Energy above the bulk and maximum atomic spin moment in single layers that contain chlorine

I calculated the energy above the bulk and maximum atomic spin moment of 8 single layers that contain chlorine with PBE+D3(BJ) in VASP 6.6.1, and the table below lists the results.

```
crystal    energy above the bulk (J/m²)  max. spin moment of an atom (μB)
MnZnPCl                           0.306                              4.23
Fe2AsCl                           0.396                              2.38
NiICl                             0.303                              1.33
ZrVAs2Cl2                         0.444                              1.06
Ti2Br3Cl3                         0.244                              0.85
TiCl3                             0.236                              0.83
Mg3CuCl8                          0.206                              0.53
VSbN2Cl2                          0.289                              0.41
```

- Where the energy above the bulk is higher, the maximum atomic spin moment tends to be larger too, with some exceptions.
- ZrVAs2Cl2 does not fit this: its energy above the bulk is higher than that of MnZnPCl (0.444 J/m² against 0.306 J/m²), yet its maximum atomic spin moment is smaller (1.06 μB against 4.23 μB).
- Of all entries, MnZnPCl comes out with the largest maximum atomic spin moment (4.23 μB), while VSbN2Cl2 has the smallest (0.41 μB).
- MnZnPCl and NiICl have nearly the same energy above the bulk (0.306 J/m² and 0.303 J/m²), but clearly different values of maximum atomic spin moment: 4.23 μB and 1.33 μB.